Formation energy, lattice parameter c, volume per atom and band gap of crystals of space group P6_3mc that contain selenium

This table covers 6 crystals of space group P6_3mc that contain selenium and gives formation energy, lattice parameter c, volume per atom and band gap for each. The values come from vdW-DF-cx calculations run in SIESTA 5.4.2.

| crystal | formation energy (eV/atom) | c (Å) | volume per atom (Å³) | band gap (eV) |
|---|---|---|---|---|
| ZrTeSe | -1.0443 | 13.4016 | 27.757 | 0.000 |
| SnTeSe | -0.1245 | 12.1362 | 28.537 | 0.000 |
| NbTeSe | -0.6463 | 13.4259 | 24.590 | 0.000 |
| MoTeSe | -0.4143 | 13.4255 | 22.746 | 0.628 |
| WTeSe | -0.2210 | 13.4322 | 22.728 | 0.745 |
| WSeS | -0.7622 | 12.6827 | 19.146 | 0.904 |

SnTeSe has the largest volume per atom in the table, 28.537 Å³. WSeS has the smallest volume per atom, 19.146 Å³. Where the band gap is larger, the volume per atom is mostly smaller.